**Tabulated elastic constant C44 and elastic constant C11 for crystals that contain tin**

The table below lists the elastic constant C44 and elastic constant C11 of 17 crystals that contain tin. All values were calculated with LDA using SIESTA 5.4.2.

<table>
<tr><th>crystal</th><th>C44 (GPa)</th><th>C11 (GPa)</th></tr>
<tr><td>Tl4SnS4 (P-43m)</td><td>4.92</td><td>54</td></tr>
<tr><td>SiSn6O8 (F-43m)</td><td>29.46</td><td>67</td></tr>
<tr><td>GeSn (zinc blende)</td><td>41.07</td><td>86</td></tr>
<tr><td>Sn3N4 (I-43d)</td><td>63.36</td><td>92</td></tr>
<tr><td>Mg3Sn (Cu3Au type)</td><td>27.98</td><td>95</td></tr>
<tr><td>Sn3Te2Se (P-3m1)</td><td>54.17</td><td>97</td></tr>
<tr><td>MgSnSeS (R3m)</td><td>45.14</td><td>107</td></tr>
<tr><td>Si7Sn (P-43m)</td><td>65.07</td><td>139</td></tr>
<tr><td>GeSn (rock salt)</td><td>8.68</td><td>153</td></tr>
<tr><td>PtSn (CsCl type)</td><td>14.53</td><td>177</td></tr>
<tr><td>ZnCdSn2O4 (P4/mmm)</td><td>35.77</td><td>221</td></tr>
<tr><td>Fe3Sn (Cu3Au type)</td><td>107.31</td><td>238</td></tr>
<tr><td>Mg4SiSnO8 (F-43m)</td><td>95.09</td><td>255</td></tr>
<tr><td>CoSn (P6/mmm)</td><td>82.57</td><td>265</td></tr>
<tr><td>TiNiSn (half-Heusler)</td><td>76.37</td><td>275</td></tr>
<tr><td>BaSnSO6 (F-43m)</td><td>91.13</td><td>297</td></tr>
<tr><td>Ba2ZrSnO6 (P4/mmm)</td><td>93.96</td><td>330</td></tr>
</table>

At one end of the range lies Fe3Sn, with an elastic constant C44 of 107.31 GPa, and at the other end lies Tl4SnS4, with an elastic constant C44 of 4.92 GPa. Crystals with a higher elastic constant C44 tend to have a higher elastic constant C11 as well. The tendency does not hold for Sn3N4 and PtSn. Here Sn3N4 has the higher elastic constant C44 (63.36 GPa, against 14.53 GPa for PtSn), but its elastic constant C11, 92 GPa, is lower than the 177 GPa found for PtSn.

Not all of the crystals considered here are necessarily accessible in practice. Calculations of this kind do not decide that question, and some of the crystals exist only on paper.